## Comparing band gap and volume per atom across crystals of space group R3m that contain nitrogen

The following table covers 6 crystals of space group R3m that contain nitrogen. It shows their calculated band gap and volume per atom, obtained with LDA in ABINIT. The mean atomic mass follows from the formula alone. No calculation of the crystal is needed for it.

| crystal | band gap (eV) | mean atomic mass (u) | volume per atom (Å³) |
|---|---|---|---|
| Al2PN | 0.000 | 24.74 | 14.53 |
| InAlN2 | 1.018 | 42.45 | 12.52 |
| ScAlN2 | 2.674 | 24.99 | 11.96 |
| GaAlN2 | 2.836 | 31.18 | 10.61 |
| BN | 3.982 | 12.41 | 8.65 |
| AlBN2 | 2.869 | 16.45 | 7.93 |

Of all the crystals here, Al2PN has the largest volume per atom, with 14.53 Å³. The smallest volume per atom is found for AlBN2, with 7.93 Å³. On the whole, a larger band gap goes with a smaller volume per atom in this table. A few crystals may not follow this. The tendency does not hold everywhere. Take BN and AlBN2. The band gap of BN is 3.982 eV and that of AlBN2 is 2.869 eV, so BN has the larger band gap. Even so, the volume per atom of BN is larger than that of AlBN2, 8.65 Å³ compared with 7.93 Å³.